Below are 12 crystals of space group F222 with their lattice parameter a, maximum atomic spin moment and lattice parameter b, all computed with PBE+U using VASP 6.6.1.

<table>
<tr><th>crystal</th><th>a (Å)</th><th>max. spin moment of an atom (μB)</th><th>b (Å)</th></tr>
<tr><td>Li4V3Co3O12</td><td>5.621</td><td>2.60</td><td>8.89</td></tr>
<tr><td>Li4Cr3Ni3O12</td><td>5.637</td><td>2.74</td><td>8.82</td></tr>
<tr><td>Li4Mn3Cr3O12</td><td>5.671</td><td>3.61</td><td>8.89</td></tr>
<tr><td>Li4Sc3Mn3O12</td><td>5.735</td><td>3.68</td><td>9.49</td></tr>
<tr><td>RbK2Co2O4</td><td>5.960</td><td>2.84</td><td>11.44</td></tr>
<tr><td>Na4Mn3Cr3O12</td><td>5.963</td><td>3.73</td><td>8.98</td></tr>
<tr><td>Na4Cr3Fe3O12</td><td>5.981</td><td>4.19</td><td>9.06</td></tr>
<tr><td>Mn3Cr3Ag4O12</td><td>6.068</td><td>4.40</td><td>9.70</td></tr>
<tr><td>Cs3Ni2O4</td><td>6.379</td><td>1.83</td><td>12.16</td></tr>
<tr><td>V3Mn3Tl4O12</td><td>6.510</td><td>4.61</td><td>9.85</td></tr>
<tr><td>MgMn4CoO8</td><td>8.171</td><td>3.86</td><td>8.24</td></tr>
<tr><td>Mn5CdO8</td><td>8.304</td><td>4.57</td><td>8.39</td></tr>
</table>

The lattice parameter a is largest for Mn5CdO8 (8.304 Å) and smallest for Li4V3Co3O12 (5.621 Å). A larger lattice parameter a generally goes with a larger maximum atomic spin moment here, though not in every case. An exception: Cs3Ni2O4 has a larger lattice parameter a than Li4Sc3Mn3O12 (6.379 Å against 5.735 Å), yet its maximum atomic spin moment is smaller (1.83 μB against 3.68 μB). RbK2Co2O4 and Na4Cr3Fe3O12 have nearly the same lattice parameter a (5.960 Å and 5.981 Å) but clearly different maximum atomic spin moments (2.84 μB and 4.19 μB).